### Table of elastic constant C11 and elastic constant C13 for crystals of space group R3m

Listed here are 16 crystals of space group R3m with their elastic constant C11 and elastic constant C13, calculated at the PET-OMAD-S level using UPET.

```
crystal,C11 (GPa),C13 (GPa)
Cd2SnPb2S5,91,51.20
AlIn4N5,224,87.36
Ti3VC2N2,475,170.78
YAlN2,198,91.40
Bi4SbAs3,85,28.90
Ge5Te4Se,50,2.87
GeSnPb3C3,121,59.58
HgPbAsBr,31,3.99
Li3GaIn,86,6.61
Cd8TeSe4S3,77,38.64
ZrHfTi2N4,440,183.86
ZrAgTeSe,94,54.28
Ga7P3N4,188,67.17
AgBS2,67,70.94
HgSiSb2,56,35.41
Hg5Te4Se,62,29.51
```

A higher elastic constant C13 usually goes together with a higher elastic constant C11 in this table. The tendency does not hold for AgBS2 and Cd2SnPb2S5. The elastic constant C13 is 70.94 GPa for AgBS2 and 51.20 GPa for Cd2SnPb2S5, so it is higher for AgBS2, whereas the elastic constant C11 of AgBS2 (67 GPa) is lower than that of Cd2SnPb2S5 (91 GPa). The elastic constant C11 ranges from 31 GPa for HgPbAsBr to 475 GPa for Ti3VC2N2.

These calculations say nothing about whether every crystal listed can be made, and some exist only on paper.